Substitution energy, change in volume per atom and density of states near the Fermi level computed for molybdenum-doped crystals

Listed below are 9 molybdenum-doped crystals with their substitution energy, change in volume per atom and density of states near the Fermi level, as calculated with PBEsol in VASP.

```
crystal   crystal structure                                                                defect  substitution energy (eV)  change in volume (%)  DOS within 0.4 eV of the Fermi level (states/eV per atom)
WSi2                 I4/mmm                                            Mo-doped, cell of 27 atoms                     -0.48                 -0.07                                                       0.13
TiNbAl6                Cmmm                                            Mo-doped, cell of 32 atoms                      0.35                 -0.89                                                       0.32
TaNb2CN2              P-6m2                                            Mo-doped, cell of 24 atoms                      0.40                 -0.78                                                       0.34
ZrTi2N3               P-3m1                                            Mo-doped, cell of 24 atoms                      2.75                 -1.62                                                       0.40
Ir3W               P6_3/mmc                                            Mo-doped, cell of 24 atoms                      0.03                 -0.11                                                       0.56
ZrCo2Si2             I4/mmm                                            Mo-doped, cell of 25 atoms                      2.70                 -1.61                                                       0.59
TiSi                   Cmmm                                            Mo-doped, cell of 32 atoms                      0.91                  0.01                                                       0.61
V3Si                  Pm-3n                                            Mo-doped, cell of 32 atoms                     -0.06                  0.59                                                       1.21
Ti                      hcp  Mo-doped, +1.6% biaxial strain in the (0001) plane, cell of 36 atoms                      0.66                 -0.18                                                       1.27
```

The largest change in volume per atom was calculated for Mo-doped V3Si, at 0.59 %, and the smallest change in volume per atom for Mo-doped ZrTi2N3, at -1.62 %. Crystals with a larger change in volume per atom tended to have a lower substitution energy. Compared with Mo-doped TiNbAl6, Mo-doped TiSi had a larger change in volume per atom, 0.01 % against -0.89 %, but a higher substitution energy, 0.91 eV against 0.35 eV, contrary to the tendency. Defect energies were calculated for neutral defects, with atoms exchanged with the pure elements.